Bulk modulus and Young's modulus in a set of crystals that contain hafnium

The table lists 11 crystals that contain hafnium with their bulk modulus and Young's modulus, calculated with PET-OMat-S in UPET.

```
crystal	bulk modulus (GPa)	Young's modulus (GPa)
ZrHf2BCN (Pc)	210.04	359.1
HfSiGe2O8 (Cmm2)	216.26	311.9
HfW5N6 (C2/m)	247.46	298.2
HfNbCo4Si4 (Cmmm)	192.36	251.0
Ba2ZrHfO6 (P4/mmm)	154.39	238.2
Hf2TaSi9C12 (P31m)	184.48	233.2
HfVO4 (P2_1)	198.49	222.7
HfInN2 (P4/mmm)	185.65	165.6
Hf4Si4P2ICl (I4mm)	102.39	164.7
Hf2Ag (Cmcm)	103.91	94.4
Zr5HfN8 (I-4)	122.54	65.3
```

Comparing any two crystals, the one with the higher bulk modulus usually has the higher Young's modulus too. The tendency does not hold for HfW5N6 and ZrHf2BCN. Although HfW5N6 has the higher bulk modulus, 247.46 GPa compared with 210.04 GPa, its Young's modulus of 298.2 GPa is lower than the 359.1 GPa of ZrHf2BCN. Of all entries, HfW5N6 has the highest bulk modulus (247.46 GPa) and Hf4Si4P2ICl has the lowest (102.39 GPa).